This table lists the degree of spin polarisation near the Fermi level, maximum atomic spin moment and density of states near the Fermi level of 7 crystals that contain selenium, which I calculated with r2SCAN+rVV10 in the unnamed code. All structures come from an earlier relaxation with PBE+D3(BJ), and I used them as they were.

| crystal | degree of spin polarisation (%) | max. spin moment of an atom (μB) | DOS within 0.2 eV of the Fermi level (states/eV per atom) |
|---|---|---|---|
| ScVSe2S2 (P3m1) | 14.69 | 0.94 | 0.267 |
| VInSe2S2 (P3m1) | 17.53 | 1.02 | 0.411 |
| VPSe2S2 (P3m1) | 20.67 | 0.88 | 0.220 |
| VAsSe2S2 (P3m1) | 15.07 | 0.92 | 0.251 |
| VFeSe2S2 (P-6m2) | 20.05 | 1.94 | 0.323 |
| VGaSe2S2 (P-6m2) | 46.71 | 1.12 | 0.484 |
| VCoSe2S2 (P-6m2) | 26.23 | 0.95 | 0.379 |

I see a tendency for crystals with a higher density of states near the Fermi level to have a larger maximum atomic spin moment too, with some exceptions. Compare VInSe2S2 with VFeSe2S2. With 0.411 states/eV per atom against 0.323 states/eV per atom, VInSe2S2 has a higher density of states near the Fermi level, yet its maximum atomic spin moment of 1.02 μB is smaller than the 1.94 μB of VFeSe2S2. In this table VGaSe2S2 reaches the highest density of states near the Fermi level, 0.484 states/eV per atom, while VPSe2S2 has the lowest density of states near the Fermi level, 0.220 states/eV per atom.

Not every crystal here is known to be makeable. The calculations do not settle this, and some of the structures exist only on paper.